# Calculated mean nearest-neighbour distance and formation energy of crystals of space group Cm

The following table holds calculated values. It gives the mean nearest-neighbour distance and formation energy for 13 crystals of space group Cm. The calculations used PBE in VASP 6.6.1.

| crystal | mean nearest-neighbour distance (Å) | formation energy (eV/atom) |
|---|---|---|
| CaMg2Al2 | 2.8438 | -0.08 |
| K2Na3Ag3Se4 | 2.7739 | -0.75 |
| In5Sb2As2P | 2.6859 | -0.17 |
| W2MoSi3Ge3 | 2.6245 | -0.17 |
| Ta2AlCo8Ir | 2.5316 | -0.23 |
| AlGa5In2As8 | 2.5046 | -0.32 |
| Al2In3As4P | 2.5019 | -0.34 |
| AlGa3AsP3 | 2.3935 | -0.44 |
| Al3Ga2InP6 | 2.3929 | -0.49 |
| Al2Ga2As2PN | 2.1586 | -0.42 |
| Mg3CdO4 | 2.0156 | -2.22 |
| ZrHf3O8 | 2.0029 | -3.50 |
| MgZn6O7 | 1.9972 | -1.61 |

The highest formation energy belongs to CaMg2Al2. The lowest formation energy belongs to ZrHf3O8. The table shows a tendency. The formation energy mostly grows with the mean nearest-neighbour distance. K2Na3Ag3Se4 and AlGa5In2As8 go against this tendency. The mean nearest-neighbour distance of K2Na3Ag3Se4 is larger, at 2.7739 Å against 2.5046 Å. Yet its formation energy is lower, at -0.75 eV/atom against -0.32 eV/atom. ZrHf3O8 and MgZn6O7 have nearly the same mean nearest-neighbour distance, 2.0029 Å and 1.9972 Å. Their formation energy differs clearly, with -3.50 eV/atom against -1.61 eV/atom.